## Bulk modulus and shear modulus of crystals of four elements

The table below lists 6 crystals of four elements with their bulk modulus and shear modulus, all calculated with SevenNet-l3i5 in SevenNet.

```
crystal	bulk modulus (GPa)	shear modulus (GPa)
Fe3CoNi5Pt3 (Pmm2)	198.2	68
Y2ScAlO6 (P-6m2)	161.2	70
ScAlCu2O4 (C2/m)	147.8	54
Hf4Al2CN (P-3m1)	140.8	62
CoNiSbAs (P3m1)	127.4	33
Al3In5Sb5P3 (Pm)	47.5	20
```

- The extremes of the bulk modulus are Fe3CoNi5Pt3 at 198.2 GPa and Al3In5Sb5P3 at 47.5 GPa.
- There is a tendency for the shear modulus to be higher where the bulk modulus is higher.
- An exception to this is Fe3CoNi5Pt3 compared with Y2ScAlO6. Its bulk modulus is higher (198.2 GPa against 161.2 GPa), and still its shear modulus (68 GPa) is lower than that of Y2ScAlO6 (70 GPa).